**Computed minimum direct gap and volume per atom across crystals of two elements**

Calculations with PBE+rVV10L in VASP gave the minimum direct gap and volume per atom shown here. The set covers 17 crystals of two elements. The column of mean atomic mass needs no calculation. The formula fixes it.

```
crystal  structure  minimum direct gap (eV)  mean atomic mass (u)  volume per atom (Å³)
CdSe      wurtzite                     0.51                    96                29.275
RuSe2         Pa-3                     0.58                    86                17.802
CdTe      wurtzite                     0.62                   120                35.492
SnC       wurtzite                     0.80                    65                16.377
Si5Ge         P3m1                     1.33                    36                20.826
Ge3N4        I-43d                     1.70                    39                11.487
GaN       wurtzite                     1.73                    42                11.651
SnS2     CdI2 type                     1.82                    61                23.640
BaTe     rock salt                     1.88                   132                43.555
CrO3          Ama2                     2.05                    25                15.112
CaTe     rock salt                     2.57                    84                32.074
BP        wurtzite                     2.72                    21                11.689
SiC           P3m1                     2.82                    20                10.460
MgI2     CdI2 type                     3.63                    93                34.998
BN        P6_3/mmc                     3.73                    12                 9.366
HfO2        P2_1/c                     4.07                    70                11.558
BN       NiAs type                     5.11                    12                 5.421
```

A larger volume per atom usually goes with a higher mean atomic mass in this table. Si5Ge goes against this. Its volume per atom is larger than that of HfO2 (20.826 Å³ against 11.558 Å³). Yet its mean atomic mass is lower (36 u against 70 u). The volume per atom hardly separates BP (11.689 Å³) from HfO2 (11.558 Å³). The mean atomic mass does, at 21 u and 70 u.